## Screening results: maximum atomic spin moment and outward shift of the neighbours for antimony vacancies

We ran r2SCAN calculations in VASP for 10 antimony vacancies. The table gives the resulting maximum atomic spin moment and outward shift of the neighbours for each of them.

| crystal | crystal structure | defect | max. spin moment of an atom (μB) | mean outward shift of neighbours (Å) |
|---|---|---|---|---|
| Al3SbP2 | Cc | Sb vacancy, cell of 35 atoms | 0.12 | −0.23 |
| Al3SbAsP | P3m1 | Sb vacancy, cell of 23 atoms | 0.08 | −0.22 |
| Al3GaSb2As2 | Pm | Sb vacancy (site 1 of 2), cell of 31 atoms | 0.21 | −0.18 |
| SbTeCl | – | Sb vacancy, sheet, cell of 35 atoms | 0.20 | −0.12 |
| BiSbS3 | – | Sb vacancy, sheet, cell of 19 atoms | 0.16 | 0.03 |
| CoSb3 | Im-3 | Sb vacancy, cell of 31 atoms | 0.75 | 0.06 |
| MnNiSb | half-Heusler | Sb vacancy, cell of 23 atoms | 4.02 | 0.06 |
| Na3Sb | P6_3/mmc | Sb vacancy, cell of 23 atoms | 0.02 | 0.07 |
| BSbO4 | I-4 | Sb vacancy, cell of 23 atoms | 1.02 | 0.44 |
| NaSbO2 | C2/c | Sb vacancy, cell of 31 atoms | 0.08 | 0.58 |

Among these crystals, the Sb vacancy in NaSbO2 has the largest outward shift of the neighbours, at 0.58 Å, while the Sb vacancy in Al3SbP2 has the smallest outward shift of the neighbours, at −0.23 Å. The outward shift of the neighbours does not follow the maximum atomic spin moment in any obvious way here.